The numbers below are calculated, not measured. They give mean nearest-neighbour distance and minimum direct gap for 10 films with (010) faces that contain nitrogen, from PBEsol runs in VASP 6.6.1.

```
crystal          crystal structure    film  mean nearest-neighbour distance (Å)  minimum direct gap (eV)
Sr2CN2Cl2(010)                C2/m   8.5 Å                               2.0677                     3.34
GaIn3N4(010)                    Cm   8.6 Å                               2.0147                     0.56
AlB3PN3(010)                    Cm   4.2 Å                               1.5558                     0.68
Al2In2AsN3(010)                 Cm   3.5 Å                               1.9385                     1.87
Al2In3As4N(010)                R3m   8.1 Å                               2.3808                     0.77
YSc3InN5(010)                 Imm2   4.6 Å                               2.1759                     1.01
Al2PN(010)                      Cm  10.4 Å                               1.9793                     2.51
Sc4AlInN6(010)                C2/m  14.1 Å                               2.1092                     0.51
YScInN3(010)                  Imm2   4.7 Å                               2.2364                     1.63
Sc4AlN5(010)                  Immm   4.4 Å                               2.0958                     0.70
```

The largest mean nearest-neighbour distance in the table belongs to Al2In3As4N(010) (2.3808 Å). The smallest belongs to AlB3PN3(010) (1.5558 Å). There is no clear trend between mean nearest-neighbour distance and minimum direct gap in these crystals. Compare Sr2CN2Cl2(010) and Sc4AlN5(010). Their mean nearest-neighbour distances are close, 2.0677 Å and 2.0958 Å. Their minimum direct gaps, 3.34 eV and 0.70 eV, are clearly apart.